The table lists the change in volume per atom and distance to the site's neighbours of 12 point defects in crystals that contain magnesium, calculated with PET-OMat-S+D3(BJ) in UPET.

```
crystal     crystal structure                                                              defect  change in volume (%)  mean distance to neighbours (Å)
Mg3ZnO4                P4/mmm  F-doped, +1.6% biaxial strain in the (001) plane, cell of 32 atoms                   1.8                            2.246
MgHgSe2                  P3m1                                          Au-doped, cell of 36 atoms                   0.0                            2.595
MgAl2Se2S2               R-3m                   12.5% I, −2.4% biaxial strain in the (0001) plane                   1.5                            2.781
MgHg4S5                 I-4m2                                                               20% P                  −0.9                            2.511
MgZnGeO4                 Imma                                          Cu-doped, cell of 28 atoms                  −0.3                            2.089
MgZnF4                   Cmmm                                          Al-doped, cell of 24 atoms                   1.3                            1.858
MgZn2O3                Cmc2_1                                                             16.7% N                   0.9                            1.997
Mg2IBr3                  P3m1                                          Au-doped, cell of 24 atoms                   0.7                            2.789
Mg2PN3                 Cmc2_1                                                            12.5% Sb                   4.8                            2.425
MgO                 rock salt                                           V-doped, cell of 54 atoms                   0.6                            2.152
Mg4ZnO5                  C2/m                                          Cu-doped, cell of 50 atoms                   0.1                            2.133
SrMgSe2                  R-3m                    25% Br, −1.5% biaxial strain in the (0001) plane                  10.1                            3.372
```

The values show no clear connection between change in volume per atom and distance to the site's neighbours. The distance to the site's neighbours is largest for SrMgSe2 with 25% Br (3.372 Å) and smallest for Al-doped MgZnF4 (1.858 Å). The mean distance to the site's neighbours is 2.916 Å for the 3 crystals that contain selenium and 2.244 Å for all other crystals in the table.